### Table of maximum atomic spin moments for crystals that contain titanium

The values in the table are computed ones: the maximum atomic spin moments of 7 crystals that contain titanium, from HSE06 runs in the unnamed code. We did not relax the structures with the same method. They had been relaxed with PBE+D3(BJ) before these calculations. We list the mean atomic mass as well, but it is fixed by the formula and not computed in these runs.

| crystal | max. spin moment of an atom (μB) | mean atomic mass (u) |
|---|---|---|
| TiTeS (P-6m2) | 0.317 | 69 |
| NaTiWO4 (P3m1) | 0.404 | 46 |
| TiCl3 (R-3) | 0.813 | 39 |
| Ti2Br3Cl3 (R3) | 0.823 | 55 |
| TiBr3 (R-3) | 0.858 | 72 |
| MgTiP2S6 (C2) | 1.330 | 33 |
| TiVTe4 (P2/m) | 1.780 | 102 |

In this table the maximum atomic spin moment and the mean atomic mass show no clear relation to each other. TiVTe4 has the largest maximum atomic spin moment in the table, at 1.780 μB, and TiTeS has the smallest maximum atomic spin moment, at 0.317 μB.